# Minimum optical phonon frequency, minimum direct gap and density for crystals that contain nitrogen

The following table gives minimum optical phonon frequency, minimum direct gap and density for 6 crystals that contain nitrogen. These are calculated values, obtained with VASP 6.6.1 at the TPSS level.

| crystal | min. optical phonon at Γ (cm⁻¹) | minimum direct gap (eV) | density (g/cm³) |
|---|---|---|---|
| YGaN2 (R-3m) | 88.32 | 1.8 | 6.4 |
| Mg4ZrN4 (P-43m) | 208.66 | 2.8 | 3.4 |
| YAlN2 (R-3m) | 162.85 | 2.1 | 5.2 |
| GaN (wurtzite) | 126.17 | 1.7 | 6.0 |
| KYMgN2 (P-4m2) | 40.36 | 1.6 | 2.7 |
| Mg4HfN4 (P-43m) | 196.48 | 2.7 | 4.6 |

There is a general tendency for the minimum direct gap to be larger where the minimum optical phonon frequency is higher. GaN and YGaN2 are an exception: the minimum optical phonon frequency of GaN is higher (126.17 cm⁻¹ against 88.32 cm⁻¹), but its minimum direct gap of 1.7 eV is smaller than that of YGaN2 (1.8 eV). At the top of the range for minimum optical phonon frequency is Mg4ZrN4, with 208.66 cm⁻¹. At the bottom is KYMgN2, with 40.36 cm⁻¹.